The table below lists the outward shift of the neighbours, defect formation energy, maximum shift of a host atom and gap between filled and empty levels of 17 point defects in crystals that contain sulfur, all calculated with PBE in VASP.

```
crystal       crystal structure                                                                                              defect  mean outward shift of neighbours (Å)  defect formation energy (eV)  max. shift of a host atom (Å)  gap between filled and empty levels (eV)
Zn5CdSe2S4                 P3m1                                                    Cd-on-S antisite (site 4 of 4), cell of 36 atoms                                  0.26                          4.42                          0.430                                       0.0
Hg2SeS                     P3m1                                                                        Se vacancy, cell of 35 atoms                                  0.54                          1.85                          0.579                                       0.0
Mg4ZnS5                    C2/m                                                          S vacancy (next to 6 Mg), cell of 29 atoms                                 -0.06                          4.01                          0.069                                       0.6
Zn4TeSeS2                    Pm                                                                  S-on-Se antisite, cell of 32 atoms                                 -0.09                         -0.08                          0.095                                       0.8
Rb4TeS                     R-3m                                                                         S vacancy, cell of 23 atoms                                  0.16                          3.57                          0.197                                       0.5
TlBiS2                     R-3m                       Bi-on-Tl antisite, +1.5% biaxial strain in the (0001) plane, cell of 28 atoms                                 -0.25                          1.05                          0.266                                       0.0
CsLiH4SO5                    Cm                                                           O vacancy (site 1 of 4), cell of 23 atoms                                 -0.61                          3.56                          0.686                                       4.4
Sb4Te3S3                      –                                          Sb vacancy (next to 4 S and 2 Te), sheet, cell of 19 atoms                                  0.04                          1.69                          0.689                                       0.0
Mg2SeS                    P-4m2                                                                  S-on-Se antisite, cell of 32 atoms                                 -0.09                         -0.33                          0.093                                       2.7
CdHgSeS                    Pmm2                                                                 Se-on-Hg antisite, cell of 32 atoms                                 -0.03                          1.73                          0.578                                       0.0
Hg6TeSe2S3                 P3m1                                                           S vacancy (site 3 of 3), cell of 35 atoms                                  0.04                          1.09                          1.690                                       0.0
Bi2Sb2Te4SeS                  –                                                   Te vacancy (site 2 of 4), sheet, cell of 19 atoms                                 -0.12                          1.69                          0.319                                       0.0
KCrS2                      R-3m                                                                        Cr vacancy, cell of 27 atoms                                  0.27                          3.78                          0.289                                       0.0
Zn6SeS5                    P3m1                                                           S vacancy (site 3 of 5), cell of 35 atoms                                 -0.08                          3.46                          0.869                                       1.7
ZnBeS2                     P3m1  Be-on-S antisite (next to 3 Be and 1 Zn), −3% biaxial strain in the (0001) plane, cell of 36 atoms                                  0.11                          6.67                          0.207                                       0.0
Zn2SeS                     P3m1         Zn vacancy (next to 1 S and 3 Se), −3% biaxial strain in the (0001) plane, cell of 35 atoms                                 -0.19                          2.64                          0.239                                       0.0
Sn2TeS3                    Ima2                                                           S vacancy (site 1 of 2), cell of 23 atoms                                  0.15                          0.92                          0.554                                       0.2
```

Of all the crystals listed, the S vacancy in Hg6TeSe2S3 has the largest maximum shift of a host atom and the S vacancy in Mg4ZnS5 the smallest maximum shift of a host atom: 1.690 Å and 0.069 Å, respectively. Comparing the gap between filled and empty levels with the maximum shift of a host atom across the table, there is no clear pattern. For the 3 crystals that contain mercury, the mean maximum shift of a host atom is 0.949 Å. For all the others it is 0.357 Å.

The defects are neutral, and their energies refer to atoms exchanged with the pure elements.